For each of 6 crystals with the half-Heusler structure, the table gives minimum optical phonon frequency, maximum zone-centre phonon frequency without LO shift, lattice parameter a and formation energy. Values are results of PW91 calculations carried out with VASP 6.6.1.

| crystal | min. optical phonon at Γ (cm⁻¹) | max. phonon at Γ, no LO shift (cm⁻¹) | a (Å) | formation energy (eV/atom) |
|---|---|---|---|---|
| HfPtGe | 163.63 | 176 | 6.18 | −0.984 |
| ZrPtGe | 169.34 | 201 | 6.22 | −1.022 |
| KAgO | 66.33 | 229 | 6.12 | −0.408 |
| KNaO | 157.03 | 239 | 6.10 | −1.107 |
| KCuO | −105.63 | 273 | 5.87 | −0.204 |
| TiNiGe | 233.54 | 273 | 5.67 | −0.696 |

Of the crystals listed, ZrPtGe has the largest lattice parameter a, at 6.22 Å, and TiNiGe the smallest, at 5.67 Å. In general, the maximum zone-centre phonon frequency without LO shift is lower where the lattice parameter a is larger. The relation is a tendency, not a rule. ZrPtGe and HfPtGe do not follow this tendency. ZrPtGe has the larger lattice parameter a (6.22 Å against 6.18 Å), but its maximum zone-centre phonon frequency without LO shift (201 cm⁻¹) is higher than that of HfPtGe (176 cm⁻¹). Following the usual convention, the table reports imaginary phonon frequencies as negative values. A structure with at least one such frequency is not stable in this form.